This table contains calculated maximum atomic spin moment and substitution energy for 7 sulfur-doped crystals that contain oxygen. Method: PBEsol. Program: unnamed code.

```
crystal    crystal structure                     defect  max. spin moment of an atom (μB)  substitution energy (eV)
Cs6Cl4O                 R-3c  S-doped, cell of 44 atoms                               0.2                       2.8
Ac2BrClO2               P4mm  S-doped, cell of 24 atoms                               0.6                       3.0
CaV2O5                  Pmmn  S-doped, cell of 32 atoms                               0.9                       3.1
MgVO3                   Cmcm  S-doped, cell of 40 atoms                               0.9                       3.5
LiLa2FeO6                R-3  S-doped, cell of 40 atoms                               2.2                       3.6
VO2                 P4_2/mnm  S-doped, cell of 24 atoms                               0.9                       3.9
GdTaO4                  C2/c  S-doped, cell of 24 atoms                               6.9                       4.1
```

Of all entries, S-doped GdTaO4 has the largest maximum atomic spin moment, 6.9 μB, and S-doped Cs6Cl4O the smallest maximum atomic spin moment, 0.2 μB. Crystals with a higher substitution energy tend to have a larger maximum atomic spin moment. An exception is S-doped VO2: its substitution energy is higher than that of S-doped LiLa2FeO6 (3.9 eV against 3.6 eV), but its maximum atomic spin moment is smaller (0.9 μB against 2.2 μB).

The defects are neutral. Their energies refer to atoms exchanged with the pure elements.